Crystals that contain cadmium: shear modulus, elastic constant C33 and elastic constant C11

The table lists shear modulus, elastic constant C33 and elastic constant C11 for 6 crystals that contain cadmium. All values were calculated with rVV10 in VASP.

\begin{tabular}{lrrr}
\hline
crystal & shear modulus (GPa) & C33 (GPa) & C11 (GPa) \\
\hline
CdI2 (R-3m) & 9 & 27 & 41.32 \\
CdCoSe2 (P-4m2) & 10 & 25 & 54.81 \\
CdCl2 (R-3m) & 11 & 30 & 56.81 \\
Al2Cd2Se5 (P-3m1) & 17 & 58 & 77.60 \\
CdPbS2 (P4/mmm) & 29 & 124 & 96.79 \\
CdSnS2 (P4/mmm) & 29 & 122 & 97.98 \\
\hline
\end{tabular}

As a rule, the shear modulus is higher in crystals whose elastic constant C33 is higher. CdI2 and CdCoSe2 are an example of an exception. Although the elastic constant C33 of CdI2 is higher, at 27 GPa against 25 GPa, its shear modulus is lower, at 9 GPa against 10 GPa. The elastic constant C33 ranges from 25 GPa for CdCoSe2 to 124 GPa for CdPbS2.